Ionisation energy, electron affinity and band gap for a set of films that contain zinc

This table contains 8 films that contain zinc. Their ionisation energy, electron affinity and band gap were computed with PBEsol+D3 in SIESTA. Relaxation of the crystal structures had been carried out with PBE before these calculations.

| crystal | crystal structure | film | ionisation energy (eV) | electron affinity (eV) | band gap (eV) |
|---|---|---|---|---|---|
| ZnCdO2(11-20) | R3m | 6.9 Å | 5.6 | 4.54 | 1.025 |
| MgZn4SeS4(11-20) | R3m | 5.9 Å | 6.0 | 3.13 | 2.906 |
| ZnS(10-10) | P6_3mc | 16.7 Å | 5.9 | 3.90 | 2.006 |
| MgZnO2(11-20) | P3m1 | 8.2 Å | 5.5 | 3.40 | 2.125 |
| Zn3CdO4(11-20) | P3m1 | 6.7 Å | 5.8 | 4.52 | 1.236 |
| ZnO(10-10) | wurtzite | 11.4 Å | 5.9 | 4.80 | 1.083 |
| Zn2CdO3(11-20) | P3m1 | 6.7 Å | 5.8 | 4.69 | 1.151 |
| MgZn3Se2S2(11-20) | P3m1 | 4.0 Å | 6.1 | 2.87 | 3.260 |

- In most cases, the band gap is smaller where the electron affinity is larger.
- The tendency is not followed by ZnO(10-10) and ZnCdO2(11-20). Although the electron affinity of ZnO(10-10) is larger (4.80 eV against 4.54 eV), its band gap is larger than that of ZnCdO2(11-20) (1.083 eV against 1.025 eV).
- Averaged over the 3 crystals that contain magnesium, the band gap is 2.764 eV, compared with 1.300 eV for the rest of the table.